## Calculated values for point defects in crystals that contain arsenic, outward shift of the neighbours and defect formation energy

The following table gives calculated outward shift of the neighbours and defect formation energy for 9 point defects in crystals that contain arsenic. The calculations used PET-OMat-S and were carried out in UPET 0.3.1.

| crystal | crystal structure | defect | mean outward shift of neighbours (Å) | defect formation energy (eV) |
|---|---|---|---|---|
| In5Sb2As2P | Cm | Sb-on-As antisite (site 2 of 2), cell of 30 atoms | 0.136 | 0.311 |
| AlIn2SbAs2 | Imm2 | As-on-Sb antisite, cell of 30 atoms | -0.140 | -0.456 |
| In3SbAs2 | P3m1 | Sb-on-In antisite (next to 4 As), cell of 24 atoms | 0.067 | 1.218 |
| B2AsN | P-4m2 | B vacancy, cell of 31 atoms | 0.366 | -1.634 |
| AlInAsP | P3m1 | Al-on-P antisite (next to 3 Al and 1 In), cell of 36 atoms | 0.130 | 3.034 |
| LiCoAs | P4/nmm | Co vacancy, cell of 23 atoms | -0.054 | 1.014 |
| In4AsN3 | P-43m | As-on-In antisite, cell of 32 atoms | -0.286 | 0.976 |
| GaInAs2 | R3m | Ga vacancy (site 2 of 2), cell of 31 atoms | -0.153 | 2.844 |
| AlGa2As2P | I-4m2 | Al-on-P antisite, +2% biaxial strain in the (001) plane, cell of 30 atoms | 0.102 | 2.303 |

Knowing the defect formation energy of a crystal in this set does not tell you much about its outward shift of the neighbours. The defects are neutral, and their energies are for atoms exchanged with the pure elements.